# Computed surface energy and mean nearest-neighbour distance of selected films with (110) faces

Below are the surface energy and mean nearest-neighbour distance of 14 films with (110) faces. They were calculated, not measured. The method was SevenNet-0+D3(BJ), and the program was SevenNet 0.13.0.

```
crystal           crystal structure    film  surface energy (J/m²)  mean nearest-neighbour distance (Å)
SiO2(110)                    C222_1  13.0 Å                  1.704                               1.5985
HfSiO4(110)                I4_1/amd   9.4 Å                  1.571                               1.7208
Ca3BN3(110)                  P4/mmm   7.5 Å                  0.772                               1.8850
SrB6(110)                     Pm-3m   5.9 Å                  2.599                               1.8882
Ta2O5(110)                     Cmmm   7.4 Å                  0.764                               1.9001
ZrNF(110)              half-Heusler   3.6 Å                  0.733                               2.0486
Ba2YNbO6(110)                 Fm-3m  11.9 Å                  1.415                               2.1770
YScN2(110)                   P4/mmm   7.0 Å                  1.439                               2.2753
Ba3ZnN2O(110)                P4/mmm  14.4 Å                  0.448                               2.2827
AlAs(110)               zinc blende   6.1 Å                  0.846                               2.4171
MgSe(110)               zinc blende   6.3 Å                  0.719                               2.5141
InP(110)                zinc blende  12.5 Å                  0.748                               2.5307
CdSe(110)               zinc blende   6.4 Å                  0.470                               2.6173
Cs2TiBr2Cl4(110)               Imm2   6.0 Å                  0.132                               2.6693
```

SrB6(110) has the highest surface energy of the table, 2.599 J/m². Cs2TiBr2Cl4(110) has the lowest, 0.132 J/m². In most pairs of crystals, the one with the larger mean nearest-neighbour distance has the lower surface energy. An exception appears with AlAs(110) and ZrNF(110). With 2.4171 Å, AlAs(110) has the larger mean nearest-neighbour distance, while ZrNF(110) has 2.0486 Å. The surface energy of AlAs(110), 0.846 J/m², is higher than the 0.733 J/m² of ZrNF(110).